Point defects in crystals that contain selenium: distance to the site's neighbours and density of states near the Fermi level

Below are 10 point defects in crystals that contain selenium with their distance to the site's neighbours and density of states near the Fermi level, all computed at the PBEsol level using VASP.

```json
[
  {"crystal": "TiSnSe2S2", "crystal structure": "–", "defect": "25% Bi, sheet", "mean distance to neighbours (Å)": 2.7904, "DOS within 0.4 eV of the Fermi level (states/eV per atom)": 0.225},
  {"crystal": "Bi2Se", "crystal structure": "I4_1/amd", "defect": "P-doped, cell of 24 atoms", "mean distance to neighbours (Å)": 2.7318, "DOS within 0.4 eV of the Fermi level (states/eV per atom)": 0.352},
  {"crystal": "Pd4Se3S5", "crystal structure": "R3", "defect": "20% I", "mean distance to neighbours (Å)": 2.6275, "DOS within 0.4 eV of the Fermi level (states/eV per atom)": 0.596},
  {"crystal": "Cu3AsSe4", "crystal structure": "I-42m", "defect": "Hg-doped, cell of 32 atoms", "mean distance to neighbours (Å)": 2.6237, "DOS within 0.4 eV of the Fermi level (states/eV per atom)": 0.393},
  {"crystal": "ZrTiSe4", "crystal structure": "–", "defect": "16.7% Al, sheet", "mean distance to neighbours (Å)": 2.5833, "DOS within 0.4 eV of the Fermi level (states/eV per atom)": 0.178},
  {"crystal": "NbWSeS3", "crystal structure": "–", "defect": "16.7% Cl, sheet", "mean distance to neighbours (Å)": 2.4853, "DOS within 0.4 eV of the Fermi level (states/eV per atom)": 0.427},
  {"crystal": "Zn2GaCuSe4", "crystal structure": "R3m", "defect": "25% Al, +1% biaxial strain in the (0001) plane", "mean distance to neighbours (Å)": 2.4751, "DOS within 0.4 eV of the Fermi level (states/eV per atom)": 0.302},
  {"crystal": "MoSeO", "crystal structure": "P2_13", "defect": "25% In", "mean distance to neighbours (Å)": 2.4263, "DOS within 0.4 eV of the Fermi level (states/eV per atom)": 0.641},
  {"crystal": "CuSe2", "crystal structure": "Pa-3", "defect": "12.5% S", "mean distance to neighbours (Å)": 2.3893, "DOS within 0.4 eV of the Fermi level (states/eV per atom)": 0.561},
  {"crystal": "PtSe2", "crystal structure": "–", "defect": "12.5% P, sheet", "mean distance to neighbours (Å)": 2.3328, "DOS within 0.4 eV of the Fermi level (states/eV per atom)": 0.251}
]
```

For these crystals, knowing the density of states near the Fermi level says little about the distance to the site's neighbours. The highest density of states near the Fermi level in the table belongs to MoSeO with 25% In (0.641 states/eV per atom), the lowest to ZrTiSe4 with 16.7% Al (0.178 states/eV per atom).